This table holds calculated values, not measured ones: the change in volume per atom and distance to the site's neighbours of 17 point defects in crystals that contain antimony, obtained with MACE-MPA-0 in MACE.

| crystal | crystal structure | defect | change in volume (%) | mean distance to neighbours (Å) |
|---|---|---|---|---|
| Al4SbAs3 | R3m | C-doped, cell of 32 atoms | -3.2 | 2.0191 |
| Al5SbAs4 | R3m | P-doped, cell of 30 atoms | -0.8 | 2.4066 |
| Al2SbAs | F-43m | 25% Si | 0.3 | 2.4716 |
| TiCoSb | R3m | Ge-doped, −2% biaxial strain in the (111) plane, cell of 24 atoms | -1.1 | 2.4906 |
| Ga4SbAsP2 | P3m1 | 6.25% Hg | 1.3 | 2.5913 |
| In2SbP | R3m | 14.3% Si | -0.1 | 2.6139 |
| Ga7Sb3As4 | R3 | Se-doped, cell of 28 atoms | 0.7 | 2.6166 |
| GaSb | zinc blende | 6.25% Si | -0.4 | 2.6353 |
| In5SbP4 | I-4m2 | 12.5% S | 0.1 | 2.6693 |
| InAlSb2 | R3m | 25% Si | -0.1 | 2.6802 |
| In3SbAs2 | Cm | 8.33% Cd | -0.4 | 2.7370 |
| Al4GaSb5 | Imm2 | 10% Te | -0.3 | 2.7684 |
| Sb | R-3m | 6.25% Ge | -1.7 | 2.7960 |
| KAlSb4 | Pnma | 6.25% Te | -0.1 | 2.8847 |
| SrInCdSb2 | P3m1 | 25% Sn | -2.2 | 2.9536 |
| Sn2SbCl | R-3m | S-doped, cell of 28 atoms | -1.6 | 2.9936 |
| Sb4Te3Se3 | P-1 | Bi-doped, cell of 30 atoms | 1.3 | 3.0433 |

Averaged over the 3 crystals that contain phosphorus, the change in volume per atom is 0.4 %, compared with -0.7 % for the remaining crystals. Knowing the distance to the site's neighbours of a crystal in this table tells me little about its change in volume per atom.